The table reports electron affinity, ionisation energy and band gap for 9 films with (11-20) faces. These values were not measured but calculated, with HSEsol in VASP 6.6.1. The calculations were carried out on structures that had already been relaxed with LDA.

```json
[
  {"crystal": "BP(11-20)", "crystal structure": "wurtzite", "film": "4.7 Å", "electron affinity (eV)": 5.356, "ionisation energy (eV)": 6.200, "band gap (eV)": 0.8},
  {"crystal": "AlIn2Sb3(11-20)", "crystal structure": "P3m1", "film": "6.7 Å", "electron affinity (eV)": 4.613, "ionisation energy (eV)": 5.144, "band gap (eV)": 0.5},
  {"crystal": "CdHgSeS(11-20)", "crystal structure": "R3m", "film": "8.4 Å", "electron affinity (eV)": 4.285, "ionisation energy (eV)": 6.176, "band gap (eV)": 1.9},
  {"crystal": "Al2InSb3(11-20)", "crystal structure": "P3m1", "film": "8.8 Å", "electron affinity (eV)": 3.978, "ionisation energy (eV)": 5.249, "band gap (eV)": 1.3},
  {"crystal": "Cd2TeSe(11-20)", "crystal structure": "P3m1", "film": "11.0 Å", "electron affinity (eV)": 3.884, "ionisation energy (eV)": 5.988, "band gap (eV)": 2.1},
  {"crystal": "Na2YTlF8(11-20)", "crystal structure": "–", "film": "8 Å, Tl at the surface", "electron affinity (eV)": 3.789, "ionisation energy (eV)": 9.206, "band gap (eV)": 5.4},
  {"crystal": "Hg2TeSe(11-20)", "crystal structure": "P3m1", "film": "4.4 Å", "electron affinity (eV)": 3.476, "ionisation energy (eV)": 5.742, "band gap (eV)": 2.3},
  {"crystal": "MgSnSeS(11-20)", "crystal structure": "R3m", "film": "5.9 Å", "electron affinity (eV)": 3.045, "ionisation energy (eV)": 5.307, "band gap (eV)": 2.3},
  {"crystal": "NaYF4(11-20)", "crystal structure": "R-3m", "film": "7.7 Å", "electron affinity (eV)": 1.061, "ionisation energy (eV)": 9.058, "band gap (eV)": 8.0}
]
```

Crystals with a larger band gap tend to have a smaller electron affinity. One deviation is seen for Na2YTlF8(11-20) compared with MgSnSeS(11-20): the band gap is larger for Na2YTlF8(11-20) (5.4 eV) than for MgSnSeS(11-20) (2.3 eV), whereas the electron affinity of Na2YTlF8(11-20) (3.789 eV) is larger than that of MgSnSeS(11-20) (3.045 eV). Values of the band gap range from 0.5 eV for AlIn2Sb3(11-20) to 8.0 eV for NaYF4(11-20).